The table lists the change in volume per atom, maximum gap near the Fermi level and distance to the site's neighbours of 16 sulfur-doped crystals, calculated with r2SCAN in the unnamed plane-wave code.

| crystal | crystal structure | defect | change in volume (%) | max. gap near the Fermi level (eV) | mean distance to neighbours (Å) |
|---|---|---|---|---|---|
| AlAgTe2 | I-42d | S-doped, cell of 32 atoms | -2.217 | 1.67 | 2.46 |
| Ga3SbAs2 | P3m1 | S-doped, cell of 24 atoms | -1.558 | 0.31 | 2.50 |
| AlCuSe2 | I-42d | S-doped, cell of 32 atoms | -1.004 | 1.55 | 2.29 |
| AuSbTe | C2/c | S-doped, cell of 36 atoms | -0.970 | 0.60 | 3.13 |
| Al4CdP4Se | R3m | S-doped, cell of 40 atoms | -0.632 | 1.96 | 2.48 |
| MgSnAsP | I2_12_12_1 | S-doped, cell of 32 atoms | -0.219 | 1.02 | 2.59 |
| AlGa5As6 | R3 | S-doped, cell of 24 atoms | -0.060 | 0.76 | 2.47 |
| GaAs | wurtzite | S-doped, cell of 48 atoms | 0.413 | 0.85 | 2.48 |
| SiB3 | Imma | S-doped, cell of 32 atoms | 0.839 | 0.87 | 1.91 |
| GaInAsP | R3m | S-doped, cell of 28 atoms | 1.031 | 0.73 | 2.57 |
| Mg3N2 | P6_3/mmc | S-doped, cell of 70 atoms | 3.004 | 1.71 | 2.34 |
| BaGeB2O6 | R-3 | S-doped, cell of 40 atoms | 3.310 | 4.07 | 1.82 |
| YSc2InN4 | I-4m2 | S-doped, cell of 32 atoms | 3.490 | 0.99 | 2.50 |
| CaTiGeO5 | C2/c | S-doped, cell of 32 atoms | 3.810 | 2.96 | 2.10 |
| Ca3SiO | Imma | S-doped, cell of 30 atoms | 5.831 | 0.55 | 2.60 |
| SrSiO3 | cubic perovskite | S-doped, cell of 40 atoms | 8.766 | 2.98 | 2.26 |

- The largest maximum gap near the Fermi level in the set belongs to S-doped BaGeB2O6, at 4.07 eV, while S-doped Ga3SbAs2 has the smallest maximum gap near the Fermi level, at 0.31 eV.
- The maximum gap near the Fermi level mostly decreases as the distance to the site's neighbours increases.
- The trend does not hold for S-doped Al4CdP4Se and S-doped SiB3. Although the distance to the site's neighbours of S-doped Al4CdP4Se is larger (2.48 Å compared with 1.91 Å), its maximum gap near the Fermi level is larger, at 1.96 eV against 0.87 eV.
- S-doped MgSnAsP and S-doped AlGa5As6 likewise do not follow the tendency. The distance to the site's neighbours is larger for S-doped MgSnAsP (2.59 Å) than for S-doped AlGa5As6 (2.47 Å), whereas the maximum gap near the Fermi level is larger for S-doped MgSnAsP (1.02 eV) than for S-doped AlGa5As6 (0.76 eV).
- S-doped Ga3SbAs2 and S-doped Al4CdP4Se have nearly the same distance to the site's neighbours (2.50 Å and 2.48 Å) but clearly different values of the maximum gap near the Fermi level (0.31 eV and 1.96 eV).